Maximum gap near the Fermi level and defect formation energy of point defects in crystals that contain antimony

The table below lists the maximum gap near the Fermi level and defect formation energy of 10 point defects in crystals that contain antimony, calculated with PBE in VASP 6.6.1.

| crystal | crystal structure | defect | max. gap near the Fermi level (eV) | defect formation energy (eV) |
|---|---|---|---|---|
| LiSbTe2 | R-3m | Li-on-Sb antisite, −1% biaxial strain in the (0001) plane, cell of 28 atoms | 0.999 | -0.75 |
| AlSb | Cmc2_1 | Al interstitial, −1% biaxial strain in the (10-10) plane, cell of 33 atoms | 0.864 | 2.42 |
| Al6SbAs4P | P3m1 | P-on-Sb antisite, cell of 48 atoms | 0.826 | -1.18 |
| Al4SbAs2P | Pm | As-on-P antisite, cell of 32 atoms | 0.761 | 0.15 |
| Li3SbTe4 | P-43m | Te-on-Sb antisite, cell of 32 atoms | 0.534 | 1.12 |
| ScSb3Te4Se2 | – | Se-on-Sb antisite (site 1 of 3), sheet, cell of 20 atoms | 0.519 | 0.90 |
| Al3SbAs2 | P3m1 | As-on-Sb antisite (site 2 of 2), cell of 36 atoms | 0.451 | -0.83 |
| Al2SbAs | R3m | Sb-on-Al antisite (next to 1 As and 3 Sb), cell of 28 atoms | 0.420 | 1.98 |
| Al2Ga3Sb5 | Cm | Al-on-Ga antisite (site 3 of 3), cell of 30 atoms | 0.390 | -0.01 |
| AlInSbAs | Pmm2 | As-on-In antisite, cell of 32 atoms | 0.236 | 1.20 |

Of all entries, the Li-on-Sb antisite in LiSbTe2 has the largest maximum gap near the Fermi level, at 0.999 eV, while the As-on-In antisite in AlInSbAs has the smallest maximum gap near the Fermi level, at 0.236 eV. Within this table, defect formation energy cannot be predicted from maximum gap near the Fermi level in any evident way. The energies given are for neutral defects, where atoms are exchanged with the pure elements.